All values in the table were calculated with LDA using the unnamed plane-wave code. They cover the mean nearest-neighbour distance, lattice parameter c, lattice parameter b and formation energy of 6 crystals of space group Amm2 that contain boron.

| crystal | mean nearest-neighbour distance (Å) | c (Å) | b (Å) | formation energy (eV/atom) |
|---|---|---|---|---|
| V6BC3 | 2.0473 | 7.6785 | 7.8849 | -0.565 |
| Mo6BC3 | 2.2430 | 8.4793 | 8.6174 | 0.057 |
| Rh3OsB8 | 1.9013 | 7.9752 | 5.7938 | -0.148 |
| Ru3OsB8 | 1.9138 | 8.0229 | 5.6700 | -0.292 |
| Ti6BC3 | 2.1297 | 7.9828 | 8.4156 | -0.627 |
| Fe3OsB8 | 1.8588 | 7.5998 | 5.5165 | -0.333 |

Of all entries, the lattice parameter b is largest for Mo6BC3, at 8.6174 Å, and smallest for Fe3OsB8, at 5.5165 Å. Where the lattice parameter b is larger, the mean nearest-neighbour distance is usually larger too. Rh3OsB8 and Ru3OsB8 do not follow this: Rh3OsB8 has the larger lattice parameter b (5.7938 Å against 5.6700 Å), but its mean nearest-neighbour distance is smaller (1.9013 Å against 1.9138 Å). Splitting the table into the 3 crystals that contain carbon and the rest gives mean lattice parameters b of 8.3060 Å and 5.6601 Å.